# Results for crystals that contain gallium: volume per atom and band gap

Calculations with r2SCAN in VASP 6.6.1 were carried out for 9 crystals that contain gallium, and the resulting volume per atom and band gap are collected below. The mean atomic mass follows directly from the formula of each crystal and is not a calculated result.

\begin{tabular}{lrrr}
\hline
crystal & volume per atom (Å³) & band gap (eV) & mean atomic mass (u) \\
\hline
VGaO4 (P2/c) & 9.67 & 1.805 & 31 \\
ScGa2In3N6 (C2/m) & 11.42 & 1.493 & 51 \\
AlGaIn2As2N2 (Pm) & 18.89 & 0.000 & 63 \\
Ga3As2P (I-4m2) & 21.88 & 1.357 & 65 \\
Ga2SbP (Pmc2\_1) & 24.22 & 0.503 & 73 \\
GaInSbP3 (P3m1) & 24.72 & 0.000 & 67 \\
Ga3InTl4Se8 (P-42m) & 27.26 & 0.896 & 111 \\
Ga6Sb5As (Cm) & 27.83 & 0.000 & 92 \\
Al2GaInSb4 (R3m) & 30.75 & 0.365 & 91 \\
\hline
\end{tabular}

A general tendency is seen: as the volume per atom becomes larger, the mean atomic mass mostly becomes higher too. One departure from this is found for Al2GaInSb4 compared with Ga3InTl4Se8. The volume per atom is larger for Al2GaInSb4 (30.75 Å³ against 27.26 Å³), but the mean atomic mass is lower (91 u against 111 u).